The calculations used HSE06 as implemented in the unnamed code. They were carried out for 10 films that contain oxygen. The table gives the resulting electron affinity and band gap. Structures were not relaxed in this step. They had been relaxed beforehand with LDA.

| crystal | crystal structure | film | electron affinity (eV) | band gap (eV) |
|---|---|---|---|---|
| La2YScO6(010) | Cm | 7.5 Å | 1.01 | 4.070 |
| LaYO3(001) | C2/m | 17.2 Å | 1.11 | 4.737 |
| Sr2HfSnO6(100) | I4/m | 11.3 Å | 2.62 | 4.437 |
| LuTaO4(010) | Pc | 15.1 Å | 3.02 | 5.410 |
| ScInO3(10-11) | R-3 | 13.2 Å | 3.05 | 3.969 |
| CaMoO4(001) | I4_1/a | 5.5 Å | 3.19 | 5.216 |
| Ga2O3(001) | C2/m | 22.3 Å | 4.85 | 3.021 |
| ZrTi3O8(010) | Cmmm | 9.8 Å | 4.98 | 3.135 |
| CdO(10-10) | wurtzite | 15.5 Å | 5.10 | 1.166 |
| TiO2(110) | rutile | 9.6 Å | 5.52 | 2.977 |

In most pairs of crystals, the one with the larger electron affinity has the smaller band gap. LuTaO4(010) and La2YScO6(010) go against this tendency. LuTaO4(010) has the larger electron affinity, 3.02 eV against 1.01 eV. Yet its band gap is larger, 5.410 eV against 4.070 eV. A further exception involves CaMoO4(001) and Sr2HfSnO6(100). The electron affinity is 3.19 eV for CaMoO4(001) and 2.62 eV for Sr2HfSnO6(100). So CaMoO4(001) has the larger electron affinity. Its band gap of 5.216 eV is nevertheless larger than the 4.437 eV of Sr2HfSnO6(100). Sorted by electron affinity, the table starts with La2YScO6(010) at 1.01 eV. It ends with TiO2(110) at 5.52 eV.